The table holds calculated density, formation energy and volume per atom. It covers 10 crystals that contain tantalum. The method is PBEsol, and the program is the unnamed code. Mean atomic masses were not calculated by the method. They are taken from the formula.

\begin{tabular}{lrrrrr}
\hline
crystal & structure & density (g/cm³) & formation energy (eV/atom) & mean atomic mass (u) & volume per atom (Å³) \\
\hline
Ta3Nb & Fm-3m & 14.975 & 0.0055 & 158.94 & 17.624 \\
Ta6Al7 & R-3m & 10.244 & -0.2387 & 98.04 & 15.893 \\
TaMo3 & Cmmm & 12.289 & -0.0725 & 117.20 & 15.837 \\
TaWSi2C4 & P222\_1 & 8.232 & 0.3016 & 58.63 & 11.826 \\
Ta2Se5 & Cmmm & 6.524 & -0.3642 & 108.11 & 27.516 \\
TaNb2N3 & P2/m & 10.776 & -1.1363 & 68.13 & 10.499 \\
Ba2TaBiO6 & R-3 & 8.134 & -2.6185 & 76.06 & 15.527 \\
Ta4CoRu & P4/mmm & 13.667 & 0.2802 & 147.30 & 17.896 \\
LiTa2AgS6 & R3 & 5.858 & -0.7966 & 66.91 & 18.967 \\
Ta5CrSi3C3 & Cm & 11.413 & -0.3474 & 89.75 & 13.059 \\
\hline
\end{tabular}

The density ranges from 5.858 g/cm³ for LiTa2AgS6 to 14.975 g/cm³ for Ta3Nb. Crystals with a higher mean atomic mass mostly have a higher density as well.

Ta2Se5 and TaNb2N3 run against this tendency. The mean atomic mass of Ta2Se5 is higher, at 108.11 u against 68.13 u. Yet its density is lower, at 6.524 g/cm³ against 10.776 g/cm³. The volume per atom is 27.516 Å³ for Ta2Se5 and 10.499 Å³ for TaNb2N3. This difference outweighs the heavier atoms of Ta2Se5. That is why Ta2Se5 is less dense than TaNb2N3. TaNb2N3 and LiTa2AgS6 have nearly the same mean atomic mass, 68.13 u and 66.91 u. Their densities differ clearly, at 10.776 g/cm³ and 5.858 g/cm³.